The density, band gap and Poisson's ratio of crystals of space group P-43m

This table brings together 17 crystals of space group P-43m and their density, band gap and Poisson's ratio. The numbers come from PBEsol calculations run in VASP 6.6.1.

```
crystal      density (g/cm³)  band gap (eV)  Poisson's ratio
CuAg3Br4                 5.4           0.48            0.436
Na3CaBiSe4               3.7           1.92            0.411
Hg4SeS3                  7.7           0.00            0.380
Na3CaYS4                 2.3           2.98            0.373
Zn4SO3                   5.3           0.36            0.360
Zn3CuS4                  4.3           0.00            0.360
LiAlF4                   2.6           7.02            0.352
Na5Li3Te4                3.1           2.30            0.298
Zn3BeTe4                 5.6           1.77            0.280
Al4PN3                   3.0           0.00            0.276
Mg4Cu4Sn3Sb              5.9           0.00            0.273
Na7LiS4                  1.9           2.54            0.266
Ge5Sn3                   5.5           0.00            0.247
LuY3Ni4Sb4               7.9           0.27            0.244
Li4Mg4Bi3As              4.8           0.51            0.220
Li4Zn3CdAs4              5.0           0.47            0.219
B4As3P                   4.7           1.06            0.149
```

For these crystals, the band gap and the Poisson's ratio appear to vary independently of each other. The Poisson's ratio ranges from 0.149 for B4As3P up to 0.436 for CuAg3Br4.